**Calculated values of minimum direct gaps across crystals of four elements**

Below we give the minimum direct gaps for 17 crystals of four elements, as calculated with PBE in GPAW 26.7.0. The crystal structures come from a prior relaxation with PBEsol. Unlike the other columns, the mean atomic mass is not a calculated result. It follows from the formula alone.

| crystal | structure | minimum direct gap (eV) | mean atomic mass (u) |
|---|---|---|---|
| YIn2BN4 | I4/mmm | 0.6 | 48 |
| Al2Ga2AsP3 | Amm2 | 1.4 | 45 |
| Mg4SiSnO8 | P3m1 | 3.0 | 27 |
| SiGePb2O8 | Pm | 0.3 | 54 |
| AlGaIn2Se6 | P1 | 0.8 | 80 |
| TiWH2O6 | R3 | 2.5 | 33 |
| Ga2CuAgO4 | P-6m2 | 1.1 | 47 |
| KLiBi2O6 | R32 | 0.3 | 56 |
| ScNbPb2O6 | P4/mmm | 1.4 | 65 |
| InAgSeS | Cc | 0.2 | 83 |
| YSc4In3N8 | Pm | 1.2 | 45 |
| Al2GaBN4 | P3m1 | 3.5 | 24 |
| Pb3TeSeS | I4mm | 0.3 | 143 |
| Y2ScInO6 | R3 | 4.1 | 43 |
| Sc2AlBiO6 | Cm | 2.3 | 42 |
| Sc2AlGaO6 | P-6m2 | 3.4 | 28 |
| Zr2CdPbS6 | Pmm2 | 0.7 | 69 |

The minimum direct gap ranges from 0.2 eV for InAgSeS to 4.1 eV for Y2ScInO6. The mean atomic mass and the minimum direct gap run in opposite directions: where the mean atomic mass is higher, the minimum direct gap is usually smaller.

One exception is AlGaIn2Se6: its mean atomic mass is higher than that of SiGePb2O8 (80 u against 54 u), yet its minimum direct gap is larger (0.8 eV against 0.3 eV). For the 3 entries that contain sulfur, the average minimum direct gap comes to 0.4 eV, while the remaining entries average 1.8 eV.